**Band gap and effective electron mass of crystals of space group Pm**

We calculate the band gap and effective electron mass of 14 crystals of space group Pm. We use PBE and run the calculations in CP2K. The table below shows the results. Before these calculations we relax all structures with PBEsol. We list the mean atomic mass for comparison. It comes from the formula, not from the calculations.

\begin{tabular}{lrrr}
\hline
crystal & band gap (eV) & electron mass (mₑ) & mean atomic mass (u) \\
\hline
AlGa7As5P3 & 0.99 & 0.073 & 61.41 \\
MgZn7Se8 & 1.43 & 0.109 & 69.61 \\
MgZn4Cd3O8 & 0.39 & 0.115 & 46.94 \\
MgZn3Se4 & 1.51 & 0.116 & 67.04 \\
Zn8Cd2TeSeS8 & 0.63 & 0.145 & 60.55 \\
YAlIn2N4 & 0.77 & 0.152 & 50.19 \\
Ge5SnN8 & 1.70 & 0.227 & 42.42 \\
YAl3Ga3InN8 & 1.97 & 0.233 & 37.87 \\
Sc2Al3Ga3N8 & 2.86 & 0.272 & 30.76 \\
Mg3CdO4 & 1.73 & 0.293 & 31.17 \\
ScAlN2 & 0.73 & 0.335 & 24.99 \\
Sc2Zn2AlGaO8 & 2.81 & 0.378 & 31.81 \\
HfSi3Ge2N8 & 2.55 & 0.404 & 37.15 \\
Zr3HfO8 & 4.27 & 1.768 & 48.35 \\
\hline
\end{tabular}

Zr3HfO8 has the largest effective electron mass in the table, at 1.768 mₑ. AlGa7As5P3 has the smallest, at 0.073 mₑ. The table shows a trend. The effective electron mass is usually smaller in crystals whose mean atomic mass is higher.

An exception is Zr3HfO8 against Sc2Al3Ga3N8. Its mean atomic mass is higher (48.35 u against 30.76 u), yet its effective electron mass is larger (1.768 mₑ against 0.272 mₑ). The 4 crystals that contain oxygen have a mean effective electron mass of 0.638 mₑ. The others have a mean of 0.207 mₑ. These calculations do not show whether all of these crystals can be made. Some of them exist only on paper.